Listed here are 11 point defects in crystals that contain aluminium with their substitution energy, maximum gap near the Fermi level and maximum atomic spin moment, calculated at the PBE level using VASP 6.6.1.

\begin{tabular}{lrrrrr}
\hline
crystal & crystal structure & defect & substitution energy (eV) & max. gap near the Fermi level (eV) & max. spin moment of an atom (μB) \\
\hline
Al2O3 & R-3c & Pb-doped, cell of 40 atoms & 8.4 & 2.82 & 0.28 \\
ScTa2AlO8 & Imm2 & P-doped, cell of 36 atoms & 8.4 & 0.75 & 0.29 \\
AlGaIn2O6 & R3 & Cd-doped, cell of 40 atoms & 6.6 & 1.50 & 0.11 \\
ScAl3N4 & Cm & Mg-doped, cell of 32 atoms & 3.2 & 3.30 & 0.17 \\
AlB2N3 & Imm2 & C-doped, cell of 30 atoms & 3.8 & 1.58 & 0.32 \\
AlInO3 & P6\_3/mmc & Mg-doped, cell of 30 atoms & 2.5 & 2.12 & 0.12 \\
Sc2Al2InN5 & R-3m & Zn-doped, cell of 40 atoms & 3.7 & 0.86 & 0.12 \\
Cr4AlCuS8 & F-43m & Co-doped, cell of 28 atoms & 1.1 & 0.29 & 2.90 \\
Al2SiO5 & Pnnm & Zn-doped, cell of 32 atoms & 6.1 & 4.38 & 0.15 \\
Sc2AlGaO6 & R3 & Ge-doped, cell of 40 atoms & 2.3 & 2.91 & 0.30 \\
YAlInN3 & P3m1 & C-doped, cell of 24 atoms & 3.4 & 0.90 & 0.25 \\
\hline
\end{tabular}

In this table, the substitution energy and the maximum atomic spin moment show no clear relation to each other. The maximum atomic spin moment ranges from 0.11 μB for Cd-doped AlGaIn2O6 to 2.90 μB for Co-doped Cr4AlCuS8. The defects are neutral, and their energies refer to atoms exchanged with the pure elements.